**Band gaps of crystals that contain zinc**

The table lists band gaps for 7 crystals that contain zinc, calculated with rev-vdW-DF2 in Quantum ESPRESSO. Atomic positions and cell parameters were taken from a preceding PBE relaxation. The mean atomic mass is not a calculated result. It follows directly from the chemical formula.

\begin{tabular}{lrr}
\hline
crystal & band gap (eV) & mean atomic mass (u) \\
\hline
Zn5CdO6 (P3m1) & 0.2 & 44.61 \\
ZnS (wurtzite) & 1.9 & 48.72 \\
ZnS (P6\_3mc) & 1.9 & 48.72 \\
Zn2Al3Ni5 (P4/mmm) & 0.0 & 50.52 \\
ZnGeAsP (I2\_12\_12\_1) & 0.4 & 60.98 \\
MgZnCd2Te4 (Cm) & 0.9 & 103.11 \\
MgZnCdPbTe4 (Cm) & 1.3 & 114.96 \\
\hline
\end{tabular}

Mean atomic mass and band gap do not follow each other in any evident way here.